# Calculated volume per atom and formation energy for crystals of space group Immm that contain lead

The volume per atom and formation energy of 17 crystals of space group Immm that contain lead follow. They were calculated with VASP 6.6.1, using PBE.

```json
[
  {"crystal": "NdMn6Pb6", "volume per atom (Å³)": 21.50, "formation energy (eV/atom)": 0.23},
  {"crystal": "Hf3Co4Pb4", "volume per atom (Å³)": 18.91, "formation energy (eV/atom)": 0.21},
  {"crystal": "Sr3Fe4Pb4", "volume per atom (Å³)": 25.66, "formation energy (eV/atom)": 0.09},
  {"crystal": "Tb3Fe4Pb4", "volume per atom (Å³)": 22.25, "formation energy (eV/atom)": -0.01},
  {"crystal": "Er12Mn5Pb", "volume per atom (Å³)": 24.49, "formation energy (eV/atom)": -0.03},
  {"crystal": "Tb3Fe2Pd2Pb4", "volume per atom (Å³)": 23.00, "formation energy (eV/atom)": -0.16},
  {"crystal": "HgPb2Te3", "volume per atom (Å³)": 33.32, "formation energy (eV/atom)": -0.25},
  {"crystal": "HgPb2TeSe2", "volume per atom (Å³)": 29.87, "formation energy (eV/atom)": -0.32},
  {"crystal": "HgPb2Se3", "volume per atom (Å³)": 28.22, "formation energy (eV/atom)": -0.37},
  {"crystal": "SnPb2TeS2", "volume per atom (Å³)": 28.87, "formation energy (eV/atom)": -0.42},
  {"crystal": "ZnPb2Se3", "volume per atom (Å³)": 26.51, "formation energy (eV/atom)": -0.47},
  {"crystal": "SnPb2TeSe2", "volume per atom (Å³)": 30.85, "formation energy (eV/atom)": -0.47},
  {"crystal": "CdPb2Se3", "volume per atom (Å³)": 27.94, "formation energy (eV/atom)": -0.53},
  {"crystal": "Pb7Se5S2", "volume per atom (Å³)": 29.18, "formation energy (eV/atom)": -0.56},
  {"crystal": "MgPb2SeS2", "volume per atom (Å³)": 24.96, "formation energy (eV/atom)": -0.76},
  {"crystal": "PdPb2O3", "volume per atom (Å³)": 16.09, "formation energy (eV/atom)": -0.78},
  {"crystal": "ZnPb2O3", "volume per atom (Å³)": 16.06, "formation energy (eV/atom)": -0.97}
]
```

The volume per atom is largest for HgPb2Te3, 33.32 Å³, and smallest for ZnPb2O3, 16.06 Å³. In this table the volume per atom and the formation energy show no clear relation.